Each row holds one of 7 films with (11-20) faces that contain sulfur, together with its band gap, ionisation energy and electron affinity. The values come from TPSS calculations run in VASP 6.6.1. All structures were first relaxed with PBEsol, and these relaxed structures were used here.

| crystal | crystal structure | film | band gap (eV) | ionisation energy (eV) | electron affinity (eV) |
|---|---|---|---|---|---|
| CdHg2S3(11-20) | P3m1 | 8.3 Å | 1.1 | 5.67 | 4.520 |
| Pb2SeS(11-20) | P3m1 | 10.4 Å | 0.5 | 4.41 | 3.922 |
| MgCd2S3(11-20) | P3m1 | 6.1 Å | 2.4 | 5.99 | 3.570 |
| Zn2SeS(11-20) | R3m | 7.8 Å | 2.4 | 5.90 | 3.462 |
| SnPbSeS(11-20) | R3m | 8.4 Å | 1.0 | 4.43 | 3.420 |
| MgZn3Se2S2(11-20) | P3m1 | 9.8 Å | 2.5 | 5.87 | 3.337 |
| BeCdSeS(11-20) | R3m | 3.9 Å | 3.1 | 6.30 | 3.244 |

At the top end of the electron affinity range stands CdHg2S3(11-20) with 4.520 eV. The bottom end is BeCdSeS(11-20) with 3.244 eV. A larger band gap usually comes with a smaller electron affinity in this table, with some exceptions. One exception is MgCd2S3(11-20): its band gap is larger than that of SnPbSeS(11-20) (2.4 eV against 1.0 eV), yet its electron affinity is larger, at 3.570 eV against 3.420 eV.